## Distance to the site's neighbours and change in volume per atom of point defects in crystals that contain tellurium

Calculated quantities: distance to the site's neighbours and change in volume per atom. Set: 13 point defects in crystals that contain tellurium. Method: PET-OMat-S. Program: UPET 0.3.1.

| crystal | crystal structure | defect | mean distance to neighbours (Å) | change in volume (%) |
|---|---|---|---|---|
| Te | P3_121 | P-doped, cell of 27 atoms | 2.5414 | −1.8 |
| ZnCdTe2 | P3m1 | Cu-doped, cell of 36 atoms | 2.6448 | −0.8 |
| ZrTe | WC type | 12.5% Ti | 2.8690 | −1.3 |
| PdTe2 | CdI2 type | 8.33% I | 2.8392 | 1.5 |
| GeSb2Te4 | R3m | P-doped, cell of 28 atoms | 2.6640 | −2.6 |
| GeSnTeS | R3m | 25% P | 2.8369 | −2.4 |
| MnTe2 | Pa-3 | Fe-doped, cell of 24 atoms | 2.5903 | −0.1 |
| Ni5Te8 | P-3m1 | Co-doped, cell of 26 atoms | 2.6104 | 0.6 |
| Zn3CdTe2S2 | Cmm2 | 12.5% As | 2.4532 | −1.3 |
| MgHg3Te4 | I-42m | Ga-doped, cell of 32 atoms | 2.7178 | −0.7 |
| Mg4TeSe3 | Cm | 8.33% Sb, −1.5% biaxial strain in the (001) plane | 2.7127 | 1.3 |
| HgTe | zinc blende | 12.5% Sb | 2.7697 | −0.6 |
| KLiTe | P4/nmm | 25% Co, +1.5% biaxial strain in the (001) plane | 2.7652 | −1.6 |

Distance to the site's neighbours and change in volume per atom do not follow each other in any evident way here. The distance to the site's neighbours is almost equal for PdTe2 with 8.33% I (2.8392 Å) and GeSnTeS with 25% P (2.8369 Å). The change in volume per atom, however, differs clearly: 1.5 % against −2.4 %.